Table of volume per atom and density for crystals of two elements

This table gives 7 crystals of two elements with their volume per atom and density, calculated in the unnamed code with PBEsol.

| crystal | volume per atom (Å³) | density (g/cm³) |
|---|---|---|
| TaCu2 (Immm) | 13.50 | 12.63 |
| PtSi (zinc blende) | 19.37 | 9.57 |
| SrPd2 (cubic Laves) | 19.59 | 8.49 |
| Mg2Pt (I4/mcm) | 18.65 | 7.23 |
| Sn3O4 (P4_2/mbc) | 16.60 | 6.00 |
| BaSe (rock salt) | 35.10 | 5.12 |
| TiC (P6_3mc) | 11.51 | 4.32 |

Volume per atom spans from 11.51 Å³ for TiC to 35.10 Å³ for BaSe. Here volume per atom says little about density. For mass in u and volume per atom in Å³, density in g/cm³ is 1.6605 times the mean atomic mass divided by the volume per atom.